Below are 6 crystals of space group P6_3/mmc that contain molybdenum with their density, lattice parameter a and formation energy, as calculated in GPAW 26.7.0 with r2SCAN. The mean atomic mass is simply derived from the formula, so it does not depend on the calculations.

```
crystal,density (g/cm³),mean atomic mass (u),a (Å),formation energy (eV/atom)
Ga2Mo,7.84,78,3.9088,0.2554
Mo3C2,8.54,62,3.0926,0.0981
AlMo4C3,7.68,56,3.0960,-0.0517
WMo2N3,11.57,70,2.8454,-0.4054
NbMoN2,8.66,54,2.8998,-0.8950
MgMoN2,6.38,37,2.9090,-1.0586
```

There is a rough trend that the formation energy is higher where the mean atomic mass is higher. WMo2N3 and Mo3C2 do not follow this. The mean atomic mass of WMo2N3 is higher (70 u versus 62 u), but its formation energy of -0.4054 eV/atom is lower than the 0.0981 eV/atom of Mo3C2.